Computed maximum atomic spin moment, lattice parameter a and elastic constant C12 of crystals of the CsCl type

All 9 crystals of the CsCl type in the table were calculated in VASP with PBEsol, and the maximum atomic spin moment, lattice parameter a and elastic constant C12 given are the resulting values.

| crystal | max. spin moment of an atom (μB) | a (Å) | C12 (GPa) |
|---|---|---|---|
| GdCd | 6.955 | 3.7136 | 52 |
| CaMn | 3.726 | 3.6148 | 24 |
| HfCu | 0.000 | 3.1915 | 134 |
| MnAu | 3.752 | 3.1372 | 132 |
| FeRu | 2.371 | 2.9143 | 222 |
| ErZn | 2.435 | 3.5063 | 42 |
| CoCu | 1.407 | 2.7905 | 198 |
| GaFe | 0.714 | 2.8544 | 167 |
| MnRh | 3.381 | 2.9876 | 163 |

On the whole, crystals with a higher elastic constant C12 have a smaller lattice parameter a, though the trend is not strict. Comparing GdCd and CaMn shows an exception. The elastic constant C12 is higher for GdCd (52 GPa) than for CaMn (24 GPa). The lattice parameter a, however, is larger for GdCd (3.7136 Å) than for CaMn (3.6148 Å).